Here we collect density of states near the Fermi level and maximum atomic spin moment of 8 crystals that contain germanium, each value calculated with HISS using the unnamed plane-wave code. Before these calculations, another method, PBEsol, relaxes the crystal structures.

```
crystal            DOS within 0.2 eV of the Fermi level (states/eV per atom)  max. spin moment of an atom (μB)
FeGe2 (I4/mcm)                                                          0.20                               2.5
MnGe2 (I4/mcm)                                                          0.32                               3.2
MnAlGe (P4/nmm)                                                         0.29                               3.6
Mn3Ge (P6_3/mmc)                                                        0.35                               3.6
MnCoGe (P6_3/mmc)                                                       0.21                               3.9
MnRuGe (P6_3/mmc)                                                       0.29                               4.1
MnNiGe (P6_3/mmc)                                                       0.22                               4.1
MnPtGe (P6_3/mmc)                                                       0.24                               4.3
```

In this table the density of states near the Fermi level and the maximum atomic spin moment show no clear relation. The maximum atomic spin moment spans from 2.5 μB for FeGe2 to 4.3 μB for MnPtGe.